Crystals that contain boron and their calculated minimum direct gaps

Table 1 gives calculated values of minimum direct gaps for 17 crystals that contain boron. The calculations used WC and were run in FLEUR MaX-R8.1. Before these calculations, all structures had been relaxed with PBEsol. The mean atomic mass requires no calculation beyond the formula of each crystal.

| crystal | minimum direct gap (eV) | mean atomic mass (u) |
|---|---|---|
| AlBAs2 (R3m) | 0.5 | 46.9 |
| AlBAs2 (P-4m2) | 0.6 | 46.9 |
| GaBPN (P3m1) | 0.4 | 31.4 |
| AlBP2 (P3m1) | 1.2 | 24.9 |
| AlBBiAs (R3m) | 0.2 | 80.4 |
| LiBC (P6_3/mmc) | 1.4 | 9.9 |
| InBN2 (P-4m2) | 0.8 | 38.4 |
| GaBAs2 (P-4m2) | 0.6 | 57.6 |
| BN (zinc blende) | 8.8 | 12.4 |
| AlB2N3 (P3m1) | 4.8 | 15.1 |
| AlGaBP3 (P3m1) | 1.1 | 33.4 |
| Al2BP3 (P3m1) | 1.2 | 26.3 |
| GaBP2 (P-4m2) | 0.6 | 35.6 |
| B2SbAs (R3m) | 1.4 | 54.6 |
| B2BiAs (P-4m2) | 0.7 | 76.4 |
| AlBN2 (P3m1) | 5.0 | 16.5 |
| Al2B2PN3 (Pm) | 1.6 | 18.6 |

- BN shows the largest minimum direct gap in the table, with 8.8 eV. AlBBiAs lies at the other end, with 0.2 eV.
- Crystals with a higher mean atomic mass tend to have a smaller minimum direct gap.
- A counterexample is found in B2SbAs and GaBPN. With 54.6 u against 31.4 u, B2SbAs has the higher mean atomic mass. With 1.4 eV against 0.4 eV, its minimum direct gap is still larger than that of GaBPN.
- Averaged over the 6 crystals that contain nitrogen, the minimum direct gap is 3.6 eV. For the rest of the table the mean is 0.9 eV.